This entry covers 12 crystals of two elements. Their density of states near the Fermi level and mean nearest-neighbour distance were calculated with HSE06, using the unnamed code. The mean atomic mass is not a calculated result. It follows from the formula.

```
crystal  structure  mean atomic mass (u)  DOS within 0.2 eV of the Fermi level (states/eV per atom)  mean nearest-neighbour distance (Å)
Ta3Pt        Pm-3n                184.48                                                       0.91                                2.657
ZrGe2         Cmcm                 78.83                                                       0.22                                2.676
InAg2         Cmcm                110.19                                                       0.24                                2.945
AlRu     CsCl type                 64.03                                                       0.63                                2.574
In2Ni       P4/mmm                 96.11                                                       0.39                                2.670
AlCu7       I4/mmm                 58.98                                                       0.20                                2.567
TiSi2         Cmcm                 34.68                                                       0.19                                2.486
AlRu7       I4/mmm                 91.81                                                       0.74                                2.578
TaAg5         C2/m                120.05                                                       0.36                                2.810
LaN2        I4/mmm                 55.64                                                       0.51                                1.680
AgPd       WC type                107.15                                                       0.36                                2.838
NbN        WC type                 53.46                                                       0.03                                2.217
```

The mean nearest-neighbour distance and the mean atomic mass tend to rise together. Some crystals do not follow this. Compare AgPd with Ta3Pt. The mean nearest-neighbour distance of AgPd is larger, at 2.838 Å versus 2.657 Å. Its mean atomic mass, at 107.15 u versus 184.48 u, is lower all the same.